We start from a table of 10 crystals that contain gallium. The columns give the volume per atom, formation energy and density, which were obtained from PBEsol calculations run in GPAW. One column is different: the mean atomic mass is simply taken from the formula of each crystal.

```
crystal             volume per atom (Å³)  formation energy (eV/atom)  density (g/cm³)  mean atomic mass (u)
GaAgTe2 (Aem2)                      29.9                     -0.2036              6.0                 108.2
Al2Ga2BiSb3 (Pmm2)                  29.5                     -0.0718              5.4                  96.0
LaAlGa (P-6m2)                      23.9                     -0.5812              5.4                  78.5
Ga6SbAs5 (P31m)                     23.9                     -0.2604              5.3                  76.2
Ga4SiGeSe2 (I-4)                    23.6                     -0.2417              4.7                  67.2
Ga4Ge2SeS (I-4)                     23.0                     -0.2859              4.8                  66.9
ZnGa2S4 (I-42m)                     20.5                     -0.7496              3.9                  47.6
KAl2Ga (F-43m)                      21.3                      0.2748              3.2                  40.7
Rb4VGaF12 (P-3m1)                   17.0                     -2.8034              3.8                  38.4
ScGaN2 (P4/mmm)                     10.5                     -1.0473              5.7                  35.7
```

The largest volume per atom in the table belongs to GaAgTe2 (29.9 Å³). The smallest belongs to ScGaN2 (10.5 Å³). As a rule, mean atomic mass and volume per atom move together in this table. A higher mean atomic mass tends to come with a larger volume per atom, though not in every case. A departure from this is found for ZnGa2S4 and KAl2Ga. Although the mean atomic mass of ZnGa2S4 is higher (47.6 u versus 40.7 u), its volume per atom is smaller (20.5 Å³ versus 21.3 Å³).